## Elastic constant C44, mean nearest-neighbour distance and formation energy, computed for crystals of space group R3m

The table lists elastic constant C44, mean nearest-neighbour distance and formation energy for 12 crystals of space group R3m. All values were calculated at the LDA level with SIESTA.

| crystal | C44 (GPa) | mean nearest-neighbour distance (Å) | formation energy (eV/atom) |
|---|---|---|---|
| BiSbTe3 | 42.99 | 3.057 | -0.174 |
| Sb2Te2Se | 45.98 | 2.962 | -0.170 |
| Cd2Sn2Se3S | 36.60 | 2.818 | -0.518 |
| ScBiTeSe2 | 27.46 | 2.776 | -0.902 |
| InCdAsTe | 17.35 | 2.632 | -0.214 |
| Zn2SbBr | 9.93 | 2.574 | -0.151 |
| TaS2 | 17.14 | 2.445 | -1.300 |
| SiPbC2 | 82.75 | 1.968 | 0.863 |
| TaSiC2 | 52.33 | 1.947 | 0.079 |
| CdSiN2 | 48.81 | 1.823 | -0.559 |
| AlBAsN | 74.35 | 1.783 | -0.833 |
| B2PN | 185.39 | 1.676 | -0.598 |

The highest formation energy in the table is that of SiPbC2 (0.863 eV/atom), the lowest that of TaS2 (-1.300 eV/atom). There is no evident relation between formation energy and mean nearest-neighbour distance among these crystals. Mean formation energy: 0.128 eV/atom for the 3 crystals that contain silicon, -0.540 eV/atom for the rest.